Crystals that contain manganese: degree of spin polarisation near the Fermi level, net spin moment per atom and density of states near the Fermi level

The table below holds the degree of spin polarisation near the Fermi level, net spin moment per atom and density of states near the Fermi level for 12 crystals that contain manganese. All values are computed with PBEsol in FLEUR.

```
crystal,degree of spin polarisation (%),net moment per atom (μB),DOS within 0.2 eV of the Fermi level (states/eV per atom)
Mn3Ga2Fe3 (C2/m),1.85,1.255,0.9
MnCr3Si4 (R3),9.70,0.284,1.0
Mn2CdNi4Si (R-3m),16.66,0.977,0.6
MnB (Cmcm),19.65,0.794,0.6
MnAl2Ni3 (P4/mmm),20.73,0.698,0.5
MnRuAs (P-62m),27.26,1.298,0.5
MnFe2Ni3 (Pmmm),30.08,1.353,1.1
Mn3FeSi4 (R3),34.28,0.308,0.8
Mn3GeC (Pm-3m),35.21,0.553,0.6
SrMn2Sb2 (P-3m1),49.46,1.301,1.2
Mn2Zn4FePt (Pmmm),50.58,1.051,0.6
MnRu2Sn (Heusler),90.34,0.768,0.7
```

Of all the crystals here, MnFe2Ni3 has the largest net spin moment per atom (1.353 μB) and MnCr3Si4 the smallest net spin moment per atom (0.284 μB). I could not find a clear link between the density of states near the Fermi level and the net spin moment per atom in these data. Averaged over the 3 crystals that contain silicon, the net spin moment per atom is 0.523 μB. For the rest it is 1.008 μB.